For 11 crystals of space group Fm-3m, the table gives the Debye temperature and elastic constant C44 as calculated with PET-OMat-S in UPET 0.3.1.

| crystal | elastic Debye temperature (K) | C44 (GPa) |
|---|---|---|
| Ba2MnWO6 | 403 | 73 |
| La2TiFeO6 | 488 | 64 |
| Nd2AlFeO6 | 600 | 120 |
| Cu6Br3N | 127 | 3 |
| Ba2LaNbO6 | 354 | 27 |
| VAu7 | 128 | 23 |
| Tl2SiF6 | 122 | 5 |
| CoPt7 | 244 | 84 |
| K2ReCl6 | 144 | 6 |
| LaNi2PbS6 | 182 | 6 |
| AlMo3 | 344 | 87 |

Highest value of elastic constant C44: Nd2AlFeO6, 120 GPa. Lowest value: Cu6Br3N, 3 GPa. A higher Debye temperature generally goes with a higher elastic constant C44. An exception: La2TiFeO6, with a higher Debye temperature than AlMo3 (488 K against 344 K), has an elastic constant C44 of 64 GPa, which is lower than the 87 GPa of AlMo3. For the 4 crystals that contain oxygen, the elastic constant C44 averages 71 GPa, compared with 31 GPa for all others.